# Values of band gap and volume per atom in crystals that contain oxygen

For 9 crystals that contain oxygen, we calculated the band gap and volume per atom with PBEsol+SOC, using the unnamed plane-wave code. The results are collected in the table below. Unlike the calculated values, the mean atomic mass comes from the formula rather than from the calculations.

| crystal | mean atomic mass (u) | band gap (eV) | volume per atom (Å³) |
|---|---|---|---|
| HfO2 (P4_2/nmc) | 70.2 | 4.6 | 10.9 |
| Ag2O (Pn-3m) | 77.2 | 0.0 | 17.4 |
| ZrO2 (P4_2/nmc) | 41.1 | 4.0 | 11.1 |
| HfSiO4 (I4_1/amd) | 45.1 | 5.4 | 10.8 |
| BaZrO3 (cubic perovskite) | 55.3 | 3.1 | 14.6 |
| SnO2 (P4_2/nmc) | 50.2 | 0.9 | 11.4 |
| Cu2O (Pn-3m) | 47.7 | 0.5 | 12.5 |
| BaSrTi2O6 (R3m) | 41.7 | 2.1 | 12.2 |
| GeO2 (P3_121) | 34.9 | 3.4 | 13.6 |

Of all the entries, HfSiO4 reaches the largest band gap (5.4 eV), while Ag2O has the smallest band gap (0.0 eV). Broadly, where the volume per atom is larger, the band gap is smaller. One exception is given by GeO2 and SnO2: the volume per atom is larger for GeO2 (13.6 Å³) than for SnO2 (11.4 Å³), while the band gap is larger for GeO2 (3.4 eV) than for SnO2 (0.9 eV). BaZrO3 and Cu2O form a further exception. At 14.6 Å³, BaZrO3 has a larger volume per atom than Cu2O, which reaches 12.5 Å³. Its band gap, however, is larger than that of Cu2O, with 3.1 eV against 0.5 eV.